# Worked example: bulk modulus and elastic constant C11 of crystals that contain gallium

We start from 13 crystals that contain gallium. For each of them the table gives the bulk modulus and elastic constant C11, calculated at the MACE-MPA-0 level with MACE 0.3.16.

```
crystal             bulk modulus (GPa)  C11 (GPa)
GaInN2 (R-3m)                      185     315.75
MnGaCo2 (Heusler)                  171     234.03
Mn3GaC (Pm-3m)                     160     286.68
NbGaPb2O6 (P4/mmm)                 160     279.98
AlGa3In4N8 (P-4)                   133     185.25
Al2Ga2Pd7 (P-6m2)                  130     188.97
Al5GaP3N3 (P3m1)                   117     166.84
Al2Ga3As3N2 (R3m)                   85     109.98
AlGa4InP6 (R3)                      81     133.36
GaIn3As2N2 (P3m1)                   75     118.35
AlGa2As3 (I-4m2)                    71     126.15
Sc2AlGa3P6 (P31m)                   70     103.16
AlGa4As5 (R3m)                      69     123.09
```

In most cases, the crystal with the higher bulk modulus also has the higher elastic constant C11. A counterexample is found in Al2Ga3As3N2 and AlGa2As3: 85 GPa against 71 GPa in bulk modulus, so Al2Ga3As3N2 has the higher bulk modulus, but 109.98 GPa against 126.15 GPa in elastic constant C11, so its elastic constant C11 is lower.